### Crystals with the wurtzite structure: lattice parameter c and volume per atom

Table of lattice parameter c and volume per atom for 15 crystals with the wurtzite structure. The calculations were done in the unnamed plane-wave code with r2SCAN+SOC.

| crystal | c (Å) | volume per atom (Å³) |
|---|---|---|
| BN | 4.208 | 5.896 |
| AlN | 4.978 | 10.404 |
| GaN | 5.184 | 11.370 |
| WN | 6.430 | 11.672 |
| GeC | 5.301 | 11.902 |
| TaN | 6.084 | 12.932 |
| InN | 5.721 | 15.582 |
| LaN | 5.864 | 21.910 |
| AcN | 6.307 | 24.838 |
| CdS | 6.764 | 25.377 |
| GaSn | 7.737 | 28.395 |
| GeSn | 7.117 | 28.729 |
| CdSe | 7.077 | 28.845 |
| InSb | 7.615 | 35.238 |
| CdTe | 7.597 | 35.285 |

- The volume per atom of CdTe is largest in the table at 35.285 Å³, while that of BN is smallest at 5.896 Å³.
- Roughly speaking, lattice parameter c follows volume per atom: a larger volume per atom mostly goes with a larger lattice parameter c.
- InN and WN don't fit this. The volume per atom of InN is larger (15.582 Å³ vs. 11.672 Å³), but its lattice parameter c of 5.721 Å is smaller than the 6.430 Å of WN.
- Splitting the table: the 8 crystals that contain nitrogen average 14.325 Å³ in volume per atom, the rest 27.682 Å³.
- Swapping one element for the next one down its group raises the volume per atom each time: BN 5.896 Å³, AlN 10.404 Å³, GaN 11.370 Å³, InN 15.582 Å³.